## A data brief on films that contain tungsten: density of states near the Fermi level and work function

We calculated the density of states near the Fermi level and work function of 11 films that contain tungsten with PBEsol, using SIESTA. The results are summarized in the table. Structural relaxation was done beforehand, with PBE.

| crystal | crystal structure | film | DOS within 0.2 eV of the Fermi level (states/eV per atom) | work function (eV) |
|---|---|---|---|---|
| WSi2(101) | I4/mmm | 9.0 Å | 0.4 | 4.996 |
| GaW4S8(001) | F-43m | 9.8 Å | 0.4 | 4.615 |
| WMo(010) | Cmmm | 6.7 Å | 0.9 | 4.602 |
| WC(10-10) | NiAs type | 10.1 Å | 0.4 | 4.586 |
| Tl2WCl6(110) | Fm-3m | 7.1 Å | 1.3 | 4.547 |
| WSiC2(11-20) | R3m | 7.8 Å | 0.4 | 4.530 |
| AlW2N(10-10) | P6_3/mmc | 9.8 Å | 0.5 | 4.306 |
| WMoN2(100) | Imm2 | 7.2 Å | 0.6 | 4.283 |
| WMoSi4(100) | Cmmm | 4.6 Å | 0.7 | 4.276 |
| Ta2WMo2(100) | C2/m | 13.1 Å | 0.7 | 3.682 |
| TaWN2(11-20) | P3m1 | 4.6 Å | 0.4 | 3.422 |

The work function is largest for WSi2(101) and smallest for TaWN2(11-20), with values of 4.996 eV and 3.422 eV. In this table, the density of states near the Fermi level and the work function show no clear relation to each other.